For 8 point defects in crystals that contain tungsten, the distance to the site's neighbours, density of states near the Fermi level and change in volume per atom were calculated with LDA in VASP 6.6.1. The results are given below.

```json
[
  {"crystal": "WMoB4", "crystal structure": "R3m", "defect": "25% C", "mean distance to neighbours (Å)": 1.664, "DOS within 0.4 eV of the Fermi level (states/eV per atom)": 0.41, "change in volume (%)": -1.16},
  {"crystal": "WB3", "crystal structure": "R-3m", "defect": "12.5% V", "mean distance to neighbours (Å)": 2.277, "DOS within 0.4 eV of the Fermi level (states/eV per atom)": 0.10, "change in volume (%)": -0.96},
  {"crystal": "HfAl2W3C2", "crystal structure": "P3m1", "defect": "Fe-doped, cell of 32 atoms", "mean distance to neighbours (Å)": 2.879, "DOS within 0.4 eV of the Fermi level (states/eV per atom)": 0.45, "change in volume (%)": -0.52},
  {"crystal": "W", "crystal structure": "bcc", "defect": "3.12% Mo", "mean distance to neighbours (Å)": 2.718, "DOS within 0.4 eV of the Fermi level (states/eV per atom)": 0.49, "change in volume (%)": -0.13},
  {"crystal": "TaCo6W", "crystal structure": "P-6m2", "defect": "16.7% Ni, +0.75% biaxial strain in the (0001) plane", "mean distance to neighbours (Å)": 2.507, "DOS within 0.4 eV of the Fermi level (states/eV per atom)": 0.85, "change in volume (%)": 0.28},
  {"crystal": "AlW3C2", "crystal structure": "P6_3/mmc", "defect": "16.7% In", "mean distance to neighbours (Å)": 2.959, "DOS within 0.4 eV of the Fermi level (states/eV per atom)": 0.60, "change in volume (%)": 0.96},
  {"crystal": "WMoN2", "crystal structure": "P3m1", "defect": "25% O", "mean distance to neighbours (Å)": 2.272, "DOS within 0.4 eV of the Fermi level (states/eV per atom)": 0.51, "change in volume (%)": 1.52},
  {"crystal": "NbCrW2N4", "crystal structure": "P3m1", "defect": "12.5% S", "mean distance to neighbours (Å)": 2.394, "DOS within 0.4 eV of the Fermi level (states/eV per atom)": 0.52, "change in volume (%)": 4.88}
]
```

The density of states near the Fermi level mostly increases along with the change in volume per atom, with some exceptions. The tendency does not hold for WMoN2 with 25% O and TaCo6W with 16.7% Ni. Although WMoN2 with 25% O has a larger change in volume per atom (1.52 % against 0.28 %), its density of states near the Fermi level is lower (0.51 states/eV per atom against 0.85 states/eV per atom).